## Calculated maximum gap near the Fermi level and change in volume per atom of point defects in crystals that contain sulfur

The following table gives calculated maximum gap near the Fermi level and change in volume per atom for 17 point defects in crystals that contain sulfur. The calculations used PBE+D3(BJ) as implemented in VASP 6.6.1.

| crystal | crystal structure | defect | max. gap near the Fermi level (eV) | change in volume (%) |
|---|---|---|---|---|
| Bi2Sb2Se3S3 | R3m | Cl-doped, cell of 30 atoms | 0.21 | 0.947 |
| NiPS3 | C2/m | Cl-doped, cell of 30 atoms | 0.23 | 1.795 |
| Sn2SeS3 | C2/m | 8.33% As | 0.25 | 0.504 |
| SnSeS | P3m1 | 16.7% P, +0.75% biaxial strain in the (0001) plane | 0.27 | −5.194 |
| W4SeS7 | Pm | 14.3% P | 0.40 | −1.401 |
| Mo3SeS5 | Cm | 20% Cl | 0.46 | 1.511 |
| ZrHf3Se2S6 | Cm | Br-doped, cell of 24 atoms | 0.47 | 0.370 |
| Mo4TeS7 | Pm | 12.5% Re | 0.48 | −0.957 |
| BiSbTe2S | R3m | 14.3% Pb | 0.55 | 0.188 |
| HfSeS | P3m1 | Br-doped, cell of 27 atoms | 0.62 | 0.963 |
| WSeS | P-3m1 | 12.5% P | 0.63 | −1.346 |
| W2TeS3 | R3m | 8.33% Cl | 0.64 | 0.119 |
| W2SeS3 | P3m1 | 12.5% V | 0.68 | −1.069 |
| MoS2 | R3m | Ta-doped, cell of 36 atoms | 0.71 | −0.135 |
| HfS2 | CdI2 type | Cl-doped, −3% biaxial strain in the (0001) plane, cell of 27 atoms | 0.72 | 0.470 |
| ReSeS | P-1 | 8.33% Cl | 1.01 | 0.485 |
| BiSBr | Pnma | Pb-doped, cell of 24 atoms | 1.80 | −0.327 |

The table shows no clear relation between the change in volume per atom and the maximum gap near the Fermi level. Among the crystals listed, Pb-doped BiSBr has the largest maximum gap near the Fermi level, at 1.80 eV, and Cl-doped Bi2Sb2Se3S3 the smallest maximum gap near the Fermi level, at 0.21 eV.